The 12 films with (11-20) faces in the following table are characterised by their ionisation energy, minimum direct gap and electron affinity, each value being the result of a calculation with LDA in GPAW 26.7.0. The geometries on which these values rest were obtained earlier by relaxation with PBE.

| crystal | crystal structure | film | ionisation energy (eV) | minimum direct gap (eV) | electron affinity (eV) |
|---|---|---|---|---|---|
| KNaCl2(11-20) | R-3m | 8.5 Å | 6.3 | 4.2 | 2.111 |
| ZnS(11-20) | wurtzite | 3.8 Å | 6.6 | 3.0 | 3.595 |
| CaGa2Sb2(11-20) | R-3m | 4.4 Å | 4.4 | 0.9 | 3.642 |
| CdZnS2(11-20) | R3m | 4.0 Å | 6.4 | 2.4 | 3.922 |
| MgCdTe2(11-20) | R3m | 7.0 Å | 5.7 | 1.8 | 3.959 |
| ZnBeO2(11-20) | P3m1 | 4.5 Å | 6.6 | 2.6 | 3.991 |
| MgCd2Te2Se(11-20) | P3m1 | 6.8 Å | 5.7 | 1.6 | 4.096 |
| Al2PN(11-20) | R3m | 7.0 Å | 5.4 | 1.3 | 4.101 |
| MgZnO2(11-20) | R3m | 9.8 Å | 6.0 | 1.9 | 4.192 |
| CuAgBr2(11-20) | P3m1 | 8.3 Å | 5.4 | 1.1 | 4.297 |
| BN(11-20) | wurtzite | 3.8 Å | 6.5 | 2.6 | 4.440 |
| Cd2HgSeS2(11-20) | P3m1 | 6.4 Å | 5.9 | 1.2 | 4.736 |

Grouping the crystals shows a mean ionisation energy of 6.4 eV for the 4 that contain zinc, set against 5.7 eV for all the others. The ionisation energy broadly follows the minimum direct gap, so that crystals whose minimum direct gap is larger tend to have an ionisation energy that is higher too. The tendency does not hold everywhere. Compared with ZnBeO2(11-20), KNaCl2(11-20) has the larger minimum direct gap (4.2 eV against 2.6 eV) but an ionisation energy that is lower, 6.3 eV against 6.6 eV.